The bulk modulus and elastic constant C33 in this table come from PET-OMat-S calculations in UPET and cover 10 crystals that contain oxygen. Mean atomic masses are not from the calculations but from the formulas.

| crystal | structure | bulk modulus (GPa) | C33 (GPa) | mean atomic mass (u) |
|---|---|---|---|---|
| VAl3O6 | R3 | 217.7 | 367.15 | 22.79 |
| LaTi2PbO6 | R32 | 174.3 | 258.31 | 53.78 |
| AlFe2SbO6 | R3 | 171.8 | 247.66 | 35.64 |
| CuPdO2 | R-3m | 151.6 | 448.38 | 50.49 |
| NaNbO2 | P6_3/mmc | 137.1 | 305.98 | 36.97 |
| Zn5CuO6 | P3m1 | 125.0 | 194.79 | 40.54 |
| SrCuO2 | P4/mmm | 109.4 | 165.85 | 45.79 |
| Li8TaO6 | R-3 | 101.4 | 161.67 | 22.16 |
| Li3Ni3RuO8 | R-3m | 88.2 | 130.57 | 28.40 |
| SiO2 | P3_221 | 39.5 | 96.85 | 20.03 |

On the whole, bulk modulus rises with elastic constant C33 in this table, with some exceptions. CuPdO2 does not fit the trend. Compared with LaTi2PbO6, its elastic constant C33 is higher (448.38 GPa against 258.31 GPa), while its bulk modulus is lower (151.6 GPa against 174.3 GPa). Of all entries, CuPdO2 has the highest elastic constant C33, at 448.38 GPa, and SiO2 has the lowest, at 96.85 GPa.